### The distance to the site's neighbours and substitution energy of phosphorus-doped crystals

For 9 phosphorus-doped crystals, the distance to the site's neighbours and substitution energy were calculated with PET-MAD-S 1.6 in UPET 0.3.1. The values are collected in the following table.

| crystal | crystal structure | defect | mean distance to neighbours (Å) | substitution energy (eV) |
|---|---|---|---|---|
| Si4SnC5 | I-4m2 | P-doped, cell of 50 atoms | 2.18 | 0.723 |
| ZnSe | Imm2 | P-doped, −0.75% biaxial strain in the (110) plane, cell of 32 atoms | 2.29 | 1.632 |
| HgTe | zinc blende | P-doped, cell of 32 atoms | 2.49 | 1.072 |
| NbN | WC type | P-doped, cell of 36 atoms | 2.35 | 2.870 |
| Li2Mg3As2S | P4/mmm | P-doped, cell of 32 atoms | 2.56 | 2.128 |
| HfTa4C5 | C2/m | P-doped, cell of 30 atoms | 2.45 | 1.317 |
| WB2 | P6_3/mmc | P-doped, cell of 48 atoms | 1.87 | 4.281 |
| BiSb3Te6 | – | P-doped, sheet, cell of 30 atoms | 2.51 | 0.851 |
| PdS | NiAs type | P-doped, +2% biaxial strain in the (0001) plane, cell of 36 atoms | 2.39 | -0.406 |

The distance to the site's neighbours and the substitution energy show no clear relation in this table. The substitution energy ranges from -0.406 eV for P-doped PdS to 4.281 eV for P-doped WB2.

All defects are treated as neutral, with energies given for atoms exchanged with the pure elements.